## Results for crystals of space group P4/mmm: densities

The table below covers 11 crystals of space group P4/mmm. Its columns give the densities. None of these values was measured. They come from PBE calculations in VASP 6.6.1. Unlike the other columns, the mean atomic mass depends only on the formula.

```
crystal,density (g/cm³),mean atomic mass (u)
Ta2Bi2O,9.51,159.17
Dy3Be2Se,7.82,97.42
Zn3In4O,5.92,83.93
Zr2PdS3,6.31,64.17
Zr2PdSi4Ge,5.92,59.23
NbMnN2,7.41,43.96
RbVO2,5.22,42.10
GaS3,4.13,41.48
CuF,6.40,41.27
As2CO3,3.73,34.98
LiBe3,1.54,8.49
```

Of all crystals here, Ta2Bi2O has the highest density: 9.51 g/cm³. LiBe3 has the lowest density: 1.54 g/cm³. Compare the mean atomic mass with the density. On the whole, a higher mean atomic mass comes with a higher density. Take Zn3In4O and NbMnN2. The mean atomic mass of Zn3In4O is higher, 83.93 u against 43.96 u. But its density is lower, 5.92 g/cm³ against 7.41 g/cm³. The crystal Zn3In4O has heavier atoms than NbMnN2, yet a lower density. The reason is space. Each atom in Zn3In4O has a volume of 23.5 Å³, while in NbMnN2 it is 9.8 Å³.